Crystals of space group P6/mmm: density and volume per atom from calculation

VASP calculations at the PBE level supplied the density and volume per atom of the 10 crystals of space group P6/mmm collected here. No calculation is behind the mean atomic mass. The formula of each crystal determines it.

```
crystal  mean atomic mass (u)  density (g/cm³)  volume per atom (Å³)
Ca2HfI                   96.4             3.60                 44.49
Hf2Si3                   88.2             6.31                 23.21
In3H                     86.4             5.50                 26.10
ZrBr2Cl                  71.6             3.33                 35.71
Se3S2                    60.2             4.70                 21.28
Zr3SiF2                  56.6             4.78                 19.67
CoSbH4                   30.8             5.30                  9.65
Be3CdF2                  29.6             4.01                 12.25
Sc2AlN2                  29.0             2.95                 16.32
BC5                      11.8             2.45                  8.00
```

Across the table, volumes per atom run from 8.00 Å³ for BC5 to 44.49 Å³ for Ca2HfI. In most rows, mean atomic mass and volume per atom move together: a higher mean atomic mass usually comes with a larger volume per atom. One pair that goes against it is Hf2Si3 and ZrBr2Cl. Although Hf2Si3 has the higher mean atomic mass, 88.2 u compared with 71.6 u, its volume per atom of 23.21 Å³ is smaller than the 35.71 Å³ of ZrBr2Cl. CoSbH4 and Sc2AlN2 break the pattern as well. At 30.8 u, CoSbH4 has the higher mean atomic mass of the two, compared with 29.0 u for Sc2AlN2, and its volume per atom is nevertheless smaller, at 9.65 Å³ against 16.32 Å³.